## Table of band gap and ionisation energy for films that contain selenium

In this exercise we work with 11 films that contain selenium, whose band gap and ionisation energy were computed at the HSE06 level in VASP. Structural relaxation was not part of these runs: it had been done before with r2SCAN.

```json
[
  {"crystal": "Zn4SeS3(11-20)", "crystal structure": "P3m1", "film": "5.7 Å", "band gap (eV)": 3.75, "ionisation energy (eV)": 6.77},
  {"crystal": "Sn3Te2Se(11-20)", "crystal structure": "P-3m1", "film": "8.7 Å", "band gap (eV)": 1.07, "ionisation energy (eV)": 4.82},
  {"crystal": "Cd3SeS2(100)", "crystal structure": "Imm2", "film": "8.4 Å", "band gap (eV)": 2.55, "ionisation energy (eV)": 6.51},
  {"crystal": "BeCdHgSe3(11-20)", "crystal structure": "P3m1", "film": "6.1 Å", "band gap (eV)": 2.32, "ionisation energy (eV)": 6.25},
  {"crystal": "FeAsSe(010)", "crystal structure": "P2_1/c", "film": "8.7 Å", "band gap (eV)": 0.26, "ionisation energy (eV)": 4.65},
  {"crystal": "PbSe(001)", "crystal structure": "rock salt", "film": "6.2 Å", "band gap (eV)": 1.95, "ionisation energy (eV)": 4.85},
  {"crystal": "GaTlSe2(100)", "crystal structure": "I4/mcm", "film": "8.0 Å", "band gap (eV)": 1.52, "ionisation energy (eV)": 6.37},
  {"crystal": "CdSe(10-10)", "crystal structure": "wurtzite", "film": "11.4 Å", "band gap (eV)": 2.03, "ionisation energy (eV)": 6.25},
  {"crystal": "Cd3Se2S(001)", "crystal structure": "Immm", "film": "17.7 Å", "band gap (eV)": 0.23, "ionisation energy (eV)": 5.39},
  {"crystal": "ZnHgTeSe(11-20)", "crystal structure": "R3m", "film": "8.6 Å", "band gap (eV)": 1.85, "ionisation energy (eV)": 5.74},
  {"crystal": "LaCuSeO(100)", "crystal structure": "P4/nmm", "film": "6.0 Å", "band gap (eV)": 1.85, "ionisation energy (eV)": 3.88}
]
```

Next, set band gap against ionisation energy. On the whole, the crystals with a larger band gap are those with a higher ionisation energy. Compare LaCuSeO(100) with Cd3Se2S(001). With 1.85 eV against 0.23 eV, LaCuSeO(100) has the larger band gap, and still its ionisation energy is lower: 3.88 eV against 5.39 eV.

PbSe(001) and GaTlSe2(100) do not follow the tendency either. Here PbSe(001) has the larger band gap, at 1.95 eV against 1.52 eV for GaTlSe2(100), while its ionisation energy is lower, with 4.85 eV against 6.37 eV. Of all entries, Zn4SeS3(11-20) shows the largest band gap (3.75 eV), while Cd3Se2S(001) shows the smallest (0.23 eV).